Crystals that contain phosphorus: computed formation energy, estimated Vickers hardness, bulk modulus and transverse speed of sound

We look at 15 crystals that contain phosphorus in this table. The formation energy, estimated Vickers hardness, bulk modulus and transverse speed of sound were calculated with SevenNet-l3i5, using SevenNet 0.13.0.

```
crystal           formation energy (eV/atom)  estimated Vickers hardness (GPa)  bulk modulus (GPa)  transverse speed of sound (km/s)
AlGa3Sb3P (P3m1)                       −0.16                              3.10                  44                               2.1
In6As5P (P3m1)                         −0.23                              3.47                  50                               2.1
In4SbP3 (Amm2)                         −0.17                              3.80                  46                               2.3
In2AsP (Pm)                            −0.23                              4.05                  52                               2.3
AlIn3As3P (Amm2)                       −0.30                              4.14                  56                               2.4
Ga4In2As5P (Cm)                        −0.31                              4.49                  56                               2.4
InP (wurtzite)                         −0.21                              5.34                  60                               2.8
AlGa2As2P (Cm)                         −0.43                              4.98                  67                               2.8
Al2SbP (P-4m2)                         −0.34                              4.47                  62                               3.0
AlGa4AsP4 (R3m)                        −0.45                              5.69                  71                               3.1
Al2Ga3InP6 (Pm)                        −0.46                              5.86                  72                               3.3
B6Sb3AsP2 (P31m)                        0.13                             11.34                 140                               3.8
Al5AsP4 (R3m)                          −0.61                              5.94                  83                               3.9
Al6PN5 (Cm)                            −1.13                             11.96                 166                               5.1
B4PN3 (P-43m)                          −0.62                             29.58                 370                               7.6
```

B6Sb3AsP2 has the highest formation energy in the table, at 0.13 eV/atom. Al6PN5 has the lowest formation energy, at −1.13 eV/atom. The transverse speed of sound and the formation energy mostly move in opposite directions here. Where the transverse speed of sound is higher, the formation energy is usually lower. Take B6Sb3AsP2 and Ga4In2As5P. The transverse speed of sound of B6Sb3AsP2 is higher, 3.8 km/s against 2.4 km/s. But its formation energy is higher, 0.13 eV/atom against −0.31 eV/atom. The mean formation energy is −0.14 eV/atom for the 4 crystals that contain antimony. It is −0.45 eV/atom for all the others.

Some of these crystals exist only on paper. Calculations of this kind cannot show which of them can be made.